Calculations with PBEsol in SIESTA 5.4.2 gave the density of states near the Fermi level and maximum atomic spin moment of 7 point defects in crystals that contain aluminium, which are listed in the table. The calculations used structures relaxed beforehand with r2SCAN.

```
crystal,crystal structure,defect,DOS within 0.4 eV of the Fermi level (states/eV per atom),max. spin moment of an atom (μB)
TaAl3,I4/mmm,"Fe-doped, cell of 36 atoms",0.289,2.7
AlNi,P3m1,8.33% Fe,0.625,2.6
MnAl,P4/mmm,"Co-doped, cell of 32 atoms",0.631,2.6
AlFe3,Fm-3m,25% Pb,0.942,2.6
TiAlCu2,Heusler,25% V,0.532,1.7
NbAlCo2,Heusler,"Co-on-Nb antisite, cell of 32 atoms",0.709,1.6
TaAlCo2,Heusler,"W-doped, cell of 32 atoms",0.599,1.0
```

Fe-doped TaAl3 had the largest maximum atomic spin moment, at 2.7 μB, and W-doped TaAlCo2 the smallest, at 1.0 μB. Sorting by the density of states near the Fermi level did not bring the maximum atomic spin moment into any clear order here.